## Calculated values of net spin moments per atom for crystals that contain bismuth

Using r2SCAN in the unnamed code, we calculated the net spin moments per atom of 9 crystals that contain bismuth, which the table below summarizes. The calculations start from structures previously relaxed with PBEsol. Unlike the other columns, the mean atomic mass is derived from the formula rather than calculated.

```json
[
  {"crystal": "MnCrBi2 (Pnnm)", "mean atomic mass (u)": 131.2, "net moment per atom (μB)": 1.746},
  {"crystal": "EuIn2Bi2 (P-3m1)", "mean atomic mass (u)": 159.9, "net moment per atom (μB)": 1.426},
  {"crystal": "Nd2GaAu2Bi (P-6m2)", "mean atomic mass (u)": 160.2, "net moment per atom (μB)": 1.219},
  {"crystal": "CaMnBi2 (P4/nmm)", "mean atomic mass (u)": 128.2, "net moment per atom (μB)": 1.035},
  {"crystal": "ScFeBi2O6 (R3)", "mean atomic mass (u)": 61.5, "net moment per atom (μB)": 0.500},
  {"crystal": "Al2FeBiO6 (R3)", "mean atomic mass (u)": 41.5, "net moment per atom (μB)": 0.500},
  {"crystal": "BaSrFeBiO6 (F-43m)", "mean atomic mass (u)": 58.6, "net moment per atom (μB)": 0.304},
  {"crystal": "TiNiBi2Te6 (R3)", "mean atomic mass (u)": 129.0, "net moment per atom (μB)": 0.195},
  {"crystal": "Al2RuBiO6 (R3)", "mean atomic mass (u)": 46.0, "net moment per atom (μB)": 0.100}
]
```

Crystals with a higher mean atomic mass tend to have a larger net spin moment per atom as well. The trend does not hold for TiNiBi2Te6 and Al2FeBiO6. Although the mean atomic mass of TiNiBi2Te6 is higher (129.0 u compared with 41.5 u), its net spin moment per atom is smaller, at 0.195 μB against 0.500 μB. Nd2GaAu2Bi and MnCrBi2 likewise do not follow the tendency. The mean atomic mass is higher for Nd2GaAu2Bi (160.2 u) than for MnCrBi2 (131.2 u), whereas the net spin moment per atom is smaller for Nd2GaAu2Bi (1.219 μB) than for MnCrBi2 (1.746 μB). Although their mean atomic mass is almost equal, at 128.2 u for CaMnBi2 and 129.0 u for TiNiBi2Te6, the two differ clearly in net spin moment per atom: 1.035 μB against 0.195 μB.